### Maximum atomic spin moment and distance to the site's neighbours computed for cobalt-doped crystals

The table lists maximum atomic spin moment and distance to the site's neighbours for 9 cobalt-doped crystals, calculated with HSE06 in the unnamed plane-wave code.

| crystal | crystal structure | defect | max. spin moment of an atom (μB) | mean distance to neighbours (Å) |
|---|---|---|---|---|
| SiC | P3m1 | Co-doped, cell of 40 atoms | 1.69 | 1.9536 |
| Au5Sn | R32 | Co-doped, cell of 24 atoms | 2.10 | 2.8871 |
| SrPdAs | P6_3/mmc | Co-doped, cell of 24 atoms | 2.17 | 2.3506 |
| ZnS | R3m | Co-doped, cell of 30 atoms | 2.59 | 2.3348 |
| ZnAl2O4 | spinel | Co-doped, cell of 28 atoms | 2.60 | 1.9557 |
| MgTe | wurtzite | Co-doped, cell of 48 atoms | 2.64 | 2.6737 |
| Si2N2O | Cmc2_1 | Co-doped, cell of 40 atoms | 3.10 | 1.8228 |
| LaAlO3 | R-3c | Co-doped, cell of 40 atoms | 3.18 | 1.9647 |
| MnRu2Sb | Heusler | Co-doped, cell of 32 atoms | 4.15 | 2.6678 |

Of all entries, Co-doped MnRu2Sb has the largest maximum atomic spin moment and Co-doped SiC the smallest maximum atomic spin moment, at 4.15 μB and 1.69 μB. No clear link between distance to the site's neighbours and maximum atomic spin moment appears in these data.